### Gap between filled and empty levels, distance to the site's neighbours and change in volume per atom of point defects in crystals that contain tantalum

Using the unnamed code with PBEsol, we calculated the gap between filled and empty levels, distance to the site's neighbours and change in volume per atom of 7 point defects in crystals that contain tantalum. The table summarises these values.

```
crystal     crystal structure                      defect  gap between filled and empty levels (eV)  mean distance to neighbours (Å)  change in volume (%)
LiTaO3                    R3c   B-doped, cell of 40 atoms                                     0.000                             2.15                 −1.07
Ba3SrTa2O9             P6_3/m   F-doped, cell of 30 atoms                                     0.000                             2.40                 −0.49
TaAs                   I4_1md  Si-doped, cell of 36 atoms                                     0.000                             2.58                 −0.28
MgTa2O6              P4_2/mnm  Cu-doped, cell of 36 atoms                                     0.208                             2.10                 −0.10
GdTaO4                   C2/c   N-doped, cell of 24 atoms                                     0.429                             1.93                  0.72
Ta2O5                    Cmmm                      25% Bi                                     0.928                             2.08                  4.07
YTaO4                    P2/c                    3.12% Se                                     3.132                             2.46                  4.67
```

The largest change in volume per atom in the table belongs to YTaO4 with 3.12% Se (4.67 %). The smallest change in volume per atom belongs to B-doped LiTaO3 (−1.07 %). There is a general tendency for the gap between filled and empty levels to be larger in crystals whose change in volume per atom is larger.